**Computed surface energy and mean nearest-neighbour distance for films with (111) faces**

Below are calculated values for 9 films with (111) faces. The table gives the surface energy and mean nearest-neighbour distance, computed with PET-MAD-S 1.6 in UPET.

| crystal | crystal structure | film | surface energy (J/m²) | mean nearest-neighbour distance (Å) |
|---|---|---|---|---|
| Cs2TeCl6(111) | Fm-3m | 6.2 Å | 0.1 | 2.7937 |
| BaCl2(111) | fluorite | 12.8 Å | 0.2 | 3.1617 |
| YSn3(111) | Cu3Au type | 13.4 Å | 0.5 | 3.1543 |
| Ag3Au(111) | Cu3Au type | 4.7 Å | 0.9 | 2.9118 |
| Au3Pd(111) | Cu3Au type | 9.3 Å | 1.1 | 2.8648 |
| LuPd3(111) | Cu3Au type | 4.6 Å | 1.5 | 2.7719 |
| Ni3Si(111) | Cu3Au type | 10.1 Å | 2.1 | 2.4215 |
| Fe(111) | fcc | 5.9 Å | 3.0 | 2.3535 |
| Mo(111) | bcc | 5.4 Å | 3.2 | 2.5146 |

As a tendency, the surface energy is lower in crystals whose mean nearest-neighbour distance is larger. YSn3(111) and Cs2TeCl6(111) go against this. YSn3(111) has a larger mean nearest-neighbour distance (3.1543 Å against 2.7937 Å), yet its surface energy is higher (0.5 J/m² against 0.1 J/m²).